# Results for crystals of space group I4/mmm that contain germanium: density and lattice parameter a

We calculate density and lattice parameter a for 10 crystals of space group I4/mmm that contain germanium with HSE06, using the unnamed plane-wave code, and list them below. Mean atomic masses come from the chemical formulas, not from the calculations.

| crystal | density (g/cm³) | mean atomic mass (u) | a (Å) |
|---|---|---|---|
| Sc2Zn4FeGe2 | 5.862 | 61.4 | 3.923 |
| Sc2Ga4FeGe2 | 6.170 | 63.3 | 4.027 |
| Ba2GeO4 | 6.609 | 58.8 | 3.982 |
| SrAg2Ge2 | 6.862 | 89.7 | 4.479 |
| SrPd2Ge2 | 7.412 | 89.1 | 4.443 |
| MoGe2 | 8.998 | 80.4 | 3.303 |
| TaVGe | 10.538 | 101.5 | 3.763 |
| TaNbGe | 11.158 | 115.5 | 3.813 |
| HfTaGe | 13.090 | 144.0 | 3.858 |
| W3Ge4 | 13.318 | 120.3 | 3.274 |

The lattice parameter a is largest for SrAg2Ge2, at 4.479 Å, and smallest for W3Ge4, at 3.274 Å. As a rule, where the lattice parameter a is larger, the density is lower. Compare SrAg2Ge2 with Sc2Zn4FeGe2: the lattice parameter a of SrAg2Ge2 is larger at 4.479 Å (against 3.923 Å), but its density of 6.862 g/cm³ is higher than the 5.862 g/cm³ of Sc2Zn4FeGe2. Another case: HfTaGe shows a larger lattice parameter a than MoGe2 does (3.858 Å and 3.303 Å), and still its density, at 13.090 g/cm³, is higher than the 8.998 g/cm³ of MoGe2. Compare MoGe2 and W3Ge4. Their lattice parameters a nearly match at 3.303 Å and 3.274 Å, while their densities stand clearly apart at 8.998 g/cm³ and 13.318 g/cm³.